We calculated the density of states near the Fermi level, transverse speed of sound and Young's modulus of 13 crystals of space group P4/mmm that contain tin with PBEsol, using VASP 6.6.1, and collect the results here.

\begin{tabular}{lrrr}
\hline
crystal & DOS within 0.2 eV of the Fermi level (states/eV per atom) & transverse speed of sound (km/s) & Young's modulus (GPa) \\
\hline
Ba2SnPbO6 & 0.2 & 3.201 & 198.03 \\
Co2NiSn & 1.3 & 2.901 & 218.44 \\
NiPd2Sn & 0.5 & 2.568 & 192.37 \\
Co2AuSn & 0.8 & 2.438 & 201.29 \\
CdSnS2 & 0.2 & 2.332 & 80.85 \\
ZnCdSn2O4 & 0.2 & 2.231 & 98.49 \\
CuPd2Sn & 0.4 & 2.221 & 145.31 \\
CdSnO2 & 0.1 & 2.203 & 100.08 \\
Ni4CuAgSn2 & 0.6 & 1.973 & 107.41 \\
AgPd2Sn & 0.6 & 1.898 & 110.88 \\
MnSn2 & 0.7 & 1.817 & 65.41 \\
SnPb & 0.6 & 1.093 & 31.93 \\
AuSn & 0.4 & 0.695 & 17.58 \\
\hline
\end{tabular}

Of all the crystals listed, Ba2SnPbO6 has the highest transverse speed of sound (3.201 km/s) and AuSn the lowest (0.695 km/s). Crystals with a higher transverse speed of sound mostly have a higher Young's modulus as well, though the trend is not strict. Compare CdSnS2 and AgPd2Sn. The transverse speed of sound is higher for CdSnS2 (2.332 km/s against 1.898 km/s), but the Young's modulus of CdSnS2 is lower (80.85 GPa against 110.88 GPa), contrary to the trend.